Table of formation energy, band gap, mean nearest-neighbour distance and maximum atomic spin moment for crystals that contain rhenium

Each row holds one of 6 crystals that contain rhenium. The columns give formation energy, band gap, mean nearest-neighbour distance and maximum atomic spin moment. The values come from calculations with HSE06 in the unnamed plane-wave code. A calculated crystal need not be one that can be made. Several of these exist only on paper.

```
crystal       structure  formation energy (eV/atom)  band gap (eV)  mean nearest-neighbour distance (Å)  max. spin moment of an atom (μB)
Mn2CdReGe2         Cccm                      0.1644           0.00                               2.6149                             4.177
MnCd2Re5Ge4        Cmmm                      0.3226           0.00                               2.6065                             4.142
Mn3Cd2Re3Ge4       Cmmm                      0.2179           0.00                               2.5988                             3.974
RePbF6             R-3m                     −2.3156           3.59                               2.0494                             1.792
SrReF6             R-3m                     −2.9507           4.09                               2.0439                             1.793
CaReF6             R-3m                     −2.8527           4.06                               2.0274                             1.788
```

The table shows a tendency. As the mean nearest-neighbour distance grows, the maximum atomic spin moment mostly grows as well. Compare RePbF6 with SrReF6. The mean nearest-neighbour distance of RePbF6 is larger: 2.0494 Å against 2.0439 Å. The maximum atomic spin moment of RePbF6 is smaller: 1.792 μB against 1.793 μB.